### Results for point defects in crystals that contain silicon: change in volume per atom and distance to the site's neighbours

Below are calculated values for 13 point defects in crystals that contain silicon. The table gives the change in volume per atom and distance to the site's neighbours, computed with PET-OMat-S in UPET.

\begin{tabular}{lrrrr}
\hline
crystal & crystal structure & defect & change in volume (\%) & mean distance to neighbours (Å) \\
\hline
Si3Ge3N8 & Pm & 6.25\% Se & 3.94 & 2.4377 \\
Si7Ge3 & Imm2 & 14.3\% As & 2.42 & 2.4962 \\
Hf2SiGeO8 & I-4 & In-doped, cell of 24 atoms & 2.21 & 2.3016 \\
MoSiC2 & R3m & B-doped, cell of 28 atoms & 1.35 & 1.9809 \\
Si3Ge2SnN8 & Pm & 6.25\% C & 1.33 & 1.8259 \\
MgZnSi2N4 & P2\_1 & 6.25\% C & 1.05 & 1.7912 \\
Si3Ge5 & P3m1 & Bi-doped, cell of 72 atoms & 1.02 & 2.6934 \\
NaAlSi & Cmme & As-doped, −1\% biaxial strain in the (110) plane, cell of 24 atoms & 0.84 & 2.6357 \\
Si2Ge3Sn & Pmn2\_1 & Al-doped, cell of 24 atoms & 0.80 & 2.4834 \\
Co2NiSi6 & I4/mmm & Cu-doped, cell of 45 atoms & 0.53 & 2.3899 \\
Ti3NbSi2Ge2 & Pmmm & 12.5\% Al & -0.18 & 2.7881 \\
TaNbSi3C5 & P3m1 & 6.67\% N & -0.77 & 1.9518 \\
Y2Si2O7 & C2/m & 16.7\% Sc & -2.17 & 2.1488 \\
\hline
\end{tabular}

Across these crystals, the distance to the site's neighbours says little about the change in volume per atom.